The table below lists the mean nearest-neighbour distance and band gap of 9 crystals of four elements. All values were calculated with B3PW91 in VASP 6.6.1.

```
crystal,structure,mean nearest-neighbour distance (Å),band gap (eV)
ZnCd3Te3S,Amm2,2.6617,1.19
ScCdSbS,R3m,2.5992,1.51
ZnCd3Se3S,Amm2,2.5443,1.81
AlCuHg2Se4,I-4,2.4854,1.09
AlCd2CuSe4,I-4,2.4803,1.87
HfZnCu2Se4,I-42m,2.4673,2.28
Cu2ZnSnSe4,I-42m,2.4607,0.94
ZnAg2SnS4,I-42m,2.4297,1.69
Cu2ZnSnS4,I-42m,2.3448,1.53
```

Of all the crystals in the table, HfZnCu2Se4 had the largest band gap (2.28 eV), and Cu2ZnSnSe4 had the smallest band gap (0.94 eV). Within this set of crystals, mean nearest-neighbour distance and band gap showed no clear connection. Although the mean nearest-neighbour distance of HfZnCu2Se4 (2.4673 Å) was very close to that of Cu2ZnSnSe4 (2.4607 Å), the band gap was clearly different: 2.28 eV for HfZnCu2Se4 and 0.94 eV for Cu2ZnSnSe4.